Calculation results for films that contain copper, work function and density of states near the Fermi level

The table covers 15 films that contain copper. Its columns give the work function and density of states near the Fermi level. Every value comes from a calculation with LDA in CP2K 2026.2. The structures used here come from an earlier relaxation with PBEsol.

```
crystal,crystal structure,film,work function (eV),DOS within 0.2 eV of the Fermi level (states/eV per atom)
NiCuSe2S2(110),P2/m,11.6 Å,5.09,0.6
Al3Cu2(001),Immm,13.9 Å,4.20,0.3
CuAg(11-20),P3m1,8.2 Å,4.67,0.3
LaCuO3(11-20),R-3c,8.2 Å,6.44,0.4
MnAlCdCu(110),P4mm,8.0 Å,4.55,0.6
NiCu(11-20),R-3m,3.7 Å,4.85,1.6
MnAl2Cu(110),P4/mmm,4.0 Å,4.60,0.6
CoCuSn2(11-20),P-3m1,6.0 Å,4.65,0.8
Zr2Cu(110),I4/mmm,4.5 Å,4.21,1.6
AlCu(11-20),WC type,13.8 Å,4.26,0.2
AlCu4(10-11),R-3m,6.8 Å,4.56,0.3
CuSe2(001),Pa-3,6.1 Å,5.35,0.8
Al2Cu(001),P2/m,6.5 Å,4.48,0.4
Al2CoCu(110),P4/mmm,4.0 Å,4.84,0.8
InCu3O2(0001),R-3m,9.7 Å,5.01,0.1
```

- In work function, LaCuO3(11-20) leads the table with 6.44 eV. Al3Cu2(001) comes last with 4.20 eV.
- Here the work function does not follow the density of states near the Fermi level in any clear pattern.
- Split the table in two. The 7 crystals that contain aluminium average 4.50 eV in work function. The others average 5.03 eV.